**Point defects in crystals that contain oxygen: gap between filled and empty levels and maximum atomic spin moment**

13 point defects in crystals that contain oxygen, each with its gap between filled and empty levels and maximum atomic spin moment. The numbers come from my RPBE calculations in SIESTA. The geometries come from an earlier PBEsol relaxation.

| crystal | crystal structure | defect | gap between filled and empty levels (eV) | max. spin moment of an atom (μB) |
|---|---|---|---|---|
| La3FeO6 | R3 | Bi-doped, cell of 40 atoms | 0.72 | 4.0 |
| MnNiO3 | R-3 | Ni vacancy, cell of 39 atoms | 0.00 | 2.5 |
| NiO | R-3m | Ni vacancy, cell of 27 atoms | 0.00 | 1.4 |
| HfTi3O8 | P-4m2 | Hf vacancy, cell of 47 atoms | 0.00 | 0.7 |
| KLi4NbO5 | P-1 | W-doped, cell of 44 atoms | 0.16 | 0.7 |
| YNbO4 | P2/c | W-doped, cell of 24 atoms | 0.14 | 0.6 |
| Li2TaNbO6 | R3 | W-doped, cell of 40 atoms | 0.20 | 0.6 |
| AlGaO3 | Cm | Ga vacancy (6-fold site), cell of 29 atoms | 0.02 | 0.5 |
| ZnN2O6 | Pa-3 | Au-doped, cell of 36 atoms | 0.64 | 0.5 |
| Lu2NbVO8 | I-4 | Li interstitial, cell of 25 atoms | 0.00 | 0.5 |
| Al2O3 | R-3c | Al vacancy, cell of 39 atoms | 0.00 | 0.4 |
| NaLiNb2O6 | R3 | Cl-doped, cell of 40 atoms | 0.51 | 0.4 |
| Mg3ZnO4 | Pm-3m | Zn vacancy, cell of 31 atoms | 0.00 | 0.1 |

There is no obvious link between the maximum atomic spin moment and the gap between filled and empty levels in these data.